### Calculated density, band gap and lattice parameter a for crystals of space group P6_3mc

Below you will find density, band gap and lattice parameter a of 7 crystals of space group P6_3mc. The numbers come from MS2 calculations run in GPAW 26.7.0. The mean atomic mass column is worked out from the formula and is not an output of the calculations.

```
crystal  density (g/cm³)  mean atomic mass (u)  band gap (eV)  a (Å)
GeC                5.854                 42.32            2.2  3.236
ZnS                4.124                 48.72            2.5  3.811
KSnP               3.567                 62.93            1.3  3.972
SnC                6.801                 65.36            0.8  3.560
KSnAs              4.114                 77.58            0.8  4.096
KSnSb              4.276                 93.19            0.6  4.350
LuAuGe            12.712                148.19            0.0  4.378
```

Sorting by lattice parameter a mostly sorts by mean atomic mass as well: crystals with a larger lattice parameter a generally show a higher mean atomic mass. Compare ZnS with SnC: ZnS has the larger lattice parameter a, 3.811 Å against 3.560 Å, and still its mean atomic mass is lower, 48.72 u against 65.36 u.